Computed elastic constant C11, elastic constant C44 and elastic constant C13 across crystals of space group P3m1

Here we collect 9 crystals of space group P3m1 and their elastic constant C11, elastic constant C44 and elastic constant C13. Every value was calculated with PET-MAD-S 1.6, using UPET.

```
crystal,C11 (GPa),C44 (GPa),C13 (GPa)
Hf2TiC2N,463.0,186,125
ZrV5CN5,534.9,149,101
Al2Ga4As3N3,169.0,52,73
Al2CuAu,127.4,47,91
Al3AsP2,143.7,40,36
Ge8Sn4Te8Se3S,74.5,29,20
In3SbAsP,87.9,22,32
Zn2CdHgS4,89.2,17,46
Na3Li3Bi2,41.9,9,1
```

There is a rough trend that the elastic constant C11 is higher where the elastic constant C44 is higher. The trend breaks for Ge8Sn4Te8Se3S and Zn2CdHgS4. Ge8Sn4Te8Se3S has an elastic constant C44 of 29 GPa and Zn2CdHgS4 one of 17 GPa, yet the elastic constant C11 is 74.5 GPa for Ge8Sn4Te8Se3S and 89.2 GPa for Zn2CdHgS4, so lower for Ge8Sn4Te8Se3S. Hf2TiC2N comes out with the highest elastic constant C44, at 186 GPa, while Na3Li3Bi2 has the lowest elastic constant C44, at 9 GPa.

Whether all of these crystals can be made is not something these calculations show, and a few of them exist only on paper.